The table below lists the formation energy and effective hole mass of 12 crystals that contain selenium, all calculated with PBE+D3(BJ) in VASP.

\begin{tabular}{lrr}
\hline
crystal & formation energy (eV/atom) & hole mass (mₑ) \\
\hline
ZrSnSe3S (P3m1) & -0.93 & 0.51 \\
MoSeS (Imm2) & -0.84 & 0.82 \\
HfSeS (Cm) & -1.51 & 0.36 \\
PtSn2SeS5 (Cm) & -0.50 & 0.46 \\
AlGa2In9Se12 (P31m) & -0.49 & 0.16 \\
Zr3Se2S4 (C2/m) & -1.55 & 0.56 \\
Al3GaIn4Se5S3 (Pm) & -0.61 & 0.31 \\
YAgTeSe (R3m) & -1.01 & 0.24 \\
W4SeS7 (Pm) & -0.90 & 0.66 \\
WMoSe2S2 (P-3m1) & -0.79 & 1.03 \\
Ga6TeSe3S2 (P321) & -0.56 & 0.27 \\
In3SbSe4S2 (Cm) & -0.48 & 0.55 \\
\hline
\end{tabular}

Of all the crystals listed, In3SbSe4S2 has the highest formation energy (-0.48 eV/atom) and Zr3Se2S4 the lowest (-1.55 eV/atom). We see no clear connection between the effective hole mass and the formation energy among these crystals.

Taken as a group, the 3 crystals that contain indium average -0.53 eV/atom in formation energy, against -0.95 eV/atom for all other entries. A similar effective hole mass, 0.56 mₑ for Zr3Se2S4 and 0.55 mₑ for In3SbSe4S2, does not mean a similar formation energy here: the values are -1.55 eV/atom and -0.48 eV/atom. Calculations of this kind leave open whether every crystal here can be made, and some of them exist only on paper.